Calculations with LDA in Quantum ESPRESSO have given us the band gap, electron affinity and ionisation energy of 7 sheets that contain cadmium, which are set out in the table below. The structures used here were relaxed beforehand with PBE+D3(BJ).

| crystal | form | band gap (eV) | electron affinity (eV) | ionisation energy (eV) |
|---|---|---|---|---|
| CdF2 | parallel, F over Cd | 3.2 | 5.822 | 9.015 |
| CdCl2 | 4 layers | 3.3 | 4.812 | 8.096 |
| HfCdCl6 | single layer | 3.5 | 4.615 | 8.131 |
| CdI2 | 2 layers | 2.1 | 4.333 | 6.449 |
| CdPbI4 | 2 layers | 2.0 | 4.316 | 6.330 |
| CdPb3O4 | single layer | 1.4 | 2.907 | 4.327 |
| CaCdH4O4 | 3 layers | 2.6 | 2.230 | 4.788 |

The largest band gap in the table belongs to HfCdCl6 (3.5 eV), and the smallest to CdPb3O4 (1.4 eV). As the band gap becomes larger, the ionisation energy generally becomes higher as well, though a few crystals may depart from this pattern. The comparison between CdCl2 and CdF2 runs the other way. Although the band gap of CdCl2 is larger, at 3.3 eV against 3.2 eV, its ionisation energy is lower, at 8.096 eV against 9.015 eV.